### Crystals with the rock-salt structure: lattice parameter a and density of states near the Fermi level

The lattice parameter a and density of states near the Fermi level listed here for 6 crystals with the rock-salt structure are calculated values (AM05, Quantum ESPRESSO 7.5). The mean atomic mass is taken from the formula, not computed.

| crystal | a (Å) | DOS within 0.2 eV of the Fermi level (states/eV per atom) | mean atomic mass (u) |
|---|---|---|---|
| ScS | 5.15 | 0.503 | 38.5 |
| CdO | 4.72 | 0.050 | 64.2 |
| BiTe | 6.40 | 0.784 | 168.3 |
| ScSb | 5.80 | 0.185 | 83.4 |
| BiSe | 6.07 | 0.717 | 144.0 |
| SbSe | 5.91 | 0.689 | 100.4 |

The density of states near the Fermi level is highest for BiTe (0.784 states/eV per atom) and lowest for CdO (0.050 states/eV per atom). Crystals with a larger lattice parameter a tend to have a higher density of states near the Fermi level. The tendency fails for ScSb compared with ScS. Its lattice parameter a is larger (5.80 Å against 5.15 Å), but its density of states near the Fermi level is lower (0.185 states/eV per atom against 0.503 states/eV per atom).